The table lists the densities of states near the Fermi level of 12 crystals of space group P4mm, calculated with PBEsol in FLEUR MaX-R8.1. The calculations start from structures that had already been relaxed with PBE. Mean atomic masses in the table follow from the formulas and are not outputs of the calculations.

\begin{tabular}{lrr}
\hline
crystal & DOS within 0.2 eV of the Fermi level (states/eV per atom) & mean atomic mass (u) \\
\hline
MnAl4CoNi4 & 0.50 & 46 \\
Zn2Ni3Pd3N2 & 0.61 & 65 \\
Mn2Pb2AsP & 0.68 & 105 \\
FeCo2Ni4Pt & 1.00 & 75 \\
TiFe2Pd & 0.82 & 66 \\
RhBiSO2 & 0.51 & 75 \\
MnFeCoPt & 0.72 & 91 \\
MnCoPtRu & 1.12 & 103 \\
NiSbO3 & 0.41 & 46 \\
Cd2Ni3Pd3N2 & 0.62 & 75 \\
InCuO2 & 0.36 & 53 \\
Mn3Co3Pt2 & 0.99 & 91 \\
\hline
\end{tabular}

In most pairs of crystals, the one whose mean atomic mass is higher also has the higher density of states near the Fermi level. Mn2Pb2AsP has a higher mean atomic mass than FeCo2Ni4Pt (105 u against 75 u), yet its density of states near the Fermi level is lower, at 0.68 states/eV per atom against 1.00 states/eV per atom.

Likewise, RhBiSO2 and TiFe2Pd do not follow the pattern. With 75 u, RhBiSO2 has the higher mean atomic mass of the two, compared with 66 u for TiFe2Pd, yet the density of states near the Fermi level of RhBiSO2 (0.51 states/eV per atom) is lower than that of TiFe2Pd (0.82 states/eV per atom). Of the entries, 4 contain platinum. Their density of states near the Fermi level averages 0.96 states/eV per atom, against 0.56 states/eV per atom for the others. The density of states near the Fermi level ranges from 0.36 states/eV per atom for InCuO2 to 1.12 states/eV per atom for MnCoPtRu. The mean atomic mass hardly distinguishes Mn2Pb2AsP from MnCoPtRu, at 105 u and 103 u, whereas the density of states near the Fermi level differs clearly: 0.68 states/eV per atom against 1.12 states/eV per atom.